Calculated density of states near the Fermi level and density for 10 crystals of space group P4mm that contain oxygen follow. Method: PBE+D3(BJ), program: VASP 6.6.1.

| crystal | DOS within 0.2 eV of the Fermi level (states/eV per atom) | density (g/cm³) |
|---|---|---|
| GaInO2 | 0.4 | 5.816 |
| ZnCu3O4 | 0.4 | 5.653 |
| GaHgO2 | 0.4 | 8.440 |
| InHgO2 | 0.4 | 8.858 |
| GaCuO2 | 0.4 | 5.591 |
| InCuO2 | 0.3 | 7.191 |
| KYTiTaO6 | 0.3 | 6.075 |
| TiCuBi2O6 | 0.3 | 7.831 |
| MgCuO2 | 0.2 | 4.964 |
| AgPO2 | 0.1 | 5.822 |

Density is highest for InHgO2, at 8.858 g/cm³, and lowest for MgCuO2, at 4.964 g/cm³. No clear link between density and density of states near the Fermi level appears in these data. The density of GaInO2 and AgPO2 is almost equal, 5.816 g/cm³ and 5.822 g/cm³. Their density of states near the Fermi level differs clearly: 0.4 states/eV per atom against 0.1 states/eV per atom.